## Computed density of states near the Fermi level, maximum shift of a host atom and outward shift of the neighbours: carbon vacancies

The density of states near the Fermi level, maximum shift of a host atom and outward shift of the neighbours of 13 carbon vacancies in this table come from r2SCAN calculations in the unnamed plane-wave code.

| crystal | crystal structure | defect | DOS within 0.4 eV of the Fermi level (states/eV per atom) | max. shift of a host atom (Å) | mean outward shift of neighbours (Å) |
|---|---|---|---|---|---|
| Si3GeSnC3 | P3m1 | C vacancy (site 1 of 3), cell of 31 atoms | 0.092 | 1.17 | −0.25 |
| ThAl4C4 | I4/m | C vacancy, cell of 26 atoms | 0.138 | 0.23 | 0.09 |
| LuYB4C4 | P4/m | C vacancy, cell of 39 atoms | 0.168 | 0.51 | 0.06 |
| Zr3HfC4 | Pm-3m | C vacancy (next to 2 Hf and 4 Zr), cell of 31 atoms | 0.188 | 0.10 | 0.08 |
| ScNbC2 | R-3m | C vacancy, −0.5% biaxial strain in the (0001) plane, cell of 27 atoms | 0.206 | 0.14 | 0.10 |
| Zr2CN | P4/mmm | C vacancy, cell of 31 atoms | 0.255 | 0.09 | 0.09 |
| Hf3CN2 | Immm | C vacancy, cell of 29 atoms | 0.260 | 0.08 | 0.07 |
| Hf2Ti4C3N3 | C2 | C vacancy (site 2 of 3), cell of 35 atoms | 0.293 | 0.14 | 0.11 |
| Zr2Ta5C7 | C2/m | C vacancy (site 2 of 4), cell of 27 atoms | 0.293 | 0.11 | 0.07 |
| ZrTa4C5 | C2/m | C vacancy (next to 5 Ta and 1 Zr), cell of 29 atoms | 0.296 | 0.12 | 0.09 |
| TaNbC2 | R-3m | C vacancy, cell of 27 atoms | 0.346 | 0.11 | 0.10 |
| TaNb3C3 | R3m | C vacancy (site 1 of 3), +1.5% biaxial strain in the (0001) plane, cell of 27 atoms | 0.434 | 0.08 | 0.04 |
| Ti2C | Fd-3m | C vacancy, cell of 23 atoms | 0.673 | 0.05 | 0.02 |

Of all crystals here, the C vacancy in Hf2Ti4C3N3 has the largest outward shift of the neighbours and the C vacancy in Si3GeSnC3 the smallest. Here the maximum shift of a host atom says little about the outward shift of the neighbours.